Volume per atom and density of crystals that contain lithium

For 11 crystals that contain lithium, the volume per atom and density were computed at the LDA level with GPAW 26.7.0. The table gives the results. No calculation was needed for the mean atomic mass, which follows from the formula.

```
crystal       structure  volume per atom (Å³)  mean atomic mass (u)  density (g/cm³)
Li3BiO4           I-43m                   9.9                  36.7            6.162
Li2TaNbO6            R3                  10.2                  38.4            6.260
Li2GaAu           F-43m                  14.1                  70.1            8.267
Li4TiNb3          Im-3m                  14.4                  44.3            5.112
LiGaAg2         Heusler                  14.6                  73.1            8.291
LiZnP      half-Heusler                  14.7                  34.4            3.892
LiAl              Fd-3m                  15.3                  17.0            1.837
LiGaGe     half-Heusler                  17.1                  49.8            4.844
LiMg2             P-62m                  20.4                  18.5            1.511
LiMg2             P-3m1                  20.7                  18.5            1.488
LiBi             P4/mmm                  22.4                 108.0            7.991
```

The mean atomic mass and the density tend to move together. Where the mean atomic mass is higher, the density is mostly higher too. An exception appears between LiGaGe (mean atomic mass 49.8 u, density 4.844 g/cm³) and Li3BiO4 (mean atomic mass 36.7 u, density 6.162 g/cm³). The mean atomic mass is higher for LiGaGe, but its density is lower.

For LiGaGe, the heavier atoms are outweighed by the space they fill. Its volume per atom is 17.1 Å³, compared with 9.9 Å³ for Li3BiO4, which makes LiGaGe the less dense of the two. Crystals that contain gallium (3 in the table) reach a mean density of 7.134 g/cm³, compared with 4.282 g/cm³ for the rest. At the top of the density range stands LiGaAg2 with 8.291 g/cm³. At the bottom stands LiMg2 (P-3m1) with 1.488 g/cm³.